Calculations with PBEsol in GPAW were performed for 11 crystals of space group P4/mmm, and the resulting elastic constant C44 and elastic constant C13 are collected in the table below. The mean atomic mass is determined by the formula alone and does not come from the calculations.

\begin{tabular}{lrrr}
\hline
crystal & C44 (GPa) & mean atomic mass (u) & C13 (GPa) \\
\hline
BaTiSO2 & 55.2 & 49.9 & 40 \\
BaSrZr2O6 & 78.3 & 50.3 & 77 \\
ZrPbSeO2 & 20.6 & 81.9 & 27 \\
Al2Ir & 64.0 & 82.1 & 85 \\
AlCo2W & 185.0 & 82.2 & 174 \\
Ti3Pd5 & 67.9 & 84.5 & 138 \\
LiLaAg2 & 26.1 & 90.4 & 40 \\
HfTiGe2 & 13.3 & 92.9 & 38 \\
InCuPt2 & 84.2 & 142.1 & 167 \\
AuSn & 9.4 & 157.8 & 92 \\
Hg2Ir & 70.2 & 197.8 & 102 \\
\hline
\end{tabular}

Of the crystals listed, AlCo2W has the highest elastic constant C13, at 174 GPa, and ZrPbSeO2 the lowest, at 27 GPa. For most entries, a higher elastic constant C44 is accompanied by a higher elastic constant C13. BaTiSO2 and AuSn run against this tendency. Although BaTiSO2 has the higher elastic constant C44 (55.2 GPa, compared with 9.4 GPa for AuSn), its elastic constant C13 of 40 GPa is lower than the 92 GPa of AuSn.